This table holds calculated density of states near the Fermi level and net spin moment per atom of 9 crystals that contain aluminium. Method: MS2, program: VASP. Before these calculations, each structure was relaxed with PBE.

```
crystal	structure	DOS within 0.2 eV of the Fermi level (states/eV per atom)	net moment per atom (μB)
NdAlGe	I4_1md	0.86	1.10
MnAlNiSn	F-43m	0.52	0.96
AlCo2Ni	P-6m2	0.70	0.92
AlCo2Ag	P-6m2	0.51	0.72
AlCo2Cu	P-6m2	0.44	0.71
AlCo	R-3m	0.61	0.41
Al2CoCu2	R3m	0.51	0.28
Al2CoNi	P4/mmm	0.27	0.27
Al5CoAg2	P-3m1	0.39	0.13
```

Where the net spin moment per atom is larger, the density of states near the Fermi level is usually higher too. An exception: AlCo2Ag has a larger net spin moment per atom than AlCo (0.72 μB against 0.41 μB), while its density of states near the Fermi level is lower (0.51 states/eV per atom against 0.61 states/eV per atom). The density of states near the Fermi level is highest for NdAlGe, at 0.86 states/eV per atom, and lowest for Al2CoNi, at 0.27 states/eV per atom.